Quantum ESPRESSO was used with AM05 to calculate the band gaps of 19 crystals that contain zinc. The table gives the results. Before these calculations, the structures had been relaxed with PBEsol. The mean atomic mass was worked out from the formula. The calculations did not produce it.

| crystal | structure | band gap (eV) | mean atomic mass (u) |
|---|---|---|---|
| Zn2HgTe3 | I-4m2 | 0.5 | 119 |
| ZnCdTe2 | P3m1 | 0.8 | 108 |
| Zn2CdTe3 | I-4m2 | 1.0 | 104 |
| Zn2TeSe | P-4m2 | 1.0 | 84 |
| ZnCdSe2 | P3m1 | 0.7 | 84 |
| La2Zn3Ni4Ge3 | P6/mmm | 0.0 | 77 |
| Zr2ZnCu3 | P-3m1 | 0.0 | 73 |
| Zn2Cd2TeS3 | Pm | 0.7 | 72 |
| ZnCdSeS | P3m1 | 1.1 | 72 |
| MgZnCd2TeS3 | Pm | 1.2 | 67 |
| MgZn2Se3 | I-4m2 | 1.7 | 65 |
| ScZn5 | P6/mmm | 0.0 | 62 |
| ZnGa2O4 | spinel | 2.5 | 38 |
| CaZnO2 | P3m1 | 1.6 | 34 |
| Zn2SiO4 | Pbam | 2.3 | 32 |
| Zn2SiO4 | I-42d | 2.8 | 32 |
| MgZnO2 | P3m1 | 1.8 | 30 |
| ScZnAlO4 | R3m | 3.2 | 29 |
| ZnCO3 | R-3c | 3.7 | 25 |

The mean band gap is 2.6 eV for the 7 crystals that contain oxygen. It is 0.7 eV for the remaining ones. Crystals with a higher mean atomic mass mostly have a smaller band gap. Zn2CdTe3 is an exception. Its mean atomic mass is higher than that of ScZn5, 104 u against 62 u. Yet its band gap is larger, 1.0 eV against 0.0 eV.

Whether all of these crystals can be made is not shown by such calculations. Some have never been more than hypothetical.